Calculated volume per atom, formation energy and density of crystals of space group Amm2

For 8 crystals of space group Amm2, I ran rev-vdW-DF2 calculations in Quantum ESPRESSO and collected the volume per atom, formation energy and density in the table below. The mean atomic mass column needs no calculation, since it is fixed by the formula.

```
crystal,volume per atom (Å³),formation energy (eV/atom),mean atomic mass (u),density (g/cm³)
GeSiC2,14.6,0.55,31.18,3.5
AlB5As6,19.7,0.47,44.21,3.7
Ga2BN3,11.9,-0.53,32.05,4.5
NbInF8,12.8,-2.86,35.97,4.7
InBN2,11.7,0.06,38.41,5.4
Tl2ICl,35.5,-0.96,142.78,6.7
ZnPbSeS,23.5,-0.38,95.90,6.8
InAuBrCl,25.1,-0.53,106.79,7.1
```

There is a tendency for the volume per atom to be larger where the mean atomic mass is higher. Compare InBN2 with GeSiC2: at 38.41 u against 31.18 u, the mean atomic mass of InBN2 is higher, while its volume per atom of 11.7 Å³ is smaller than the 14.6 Å³ of GeSiC2.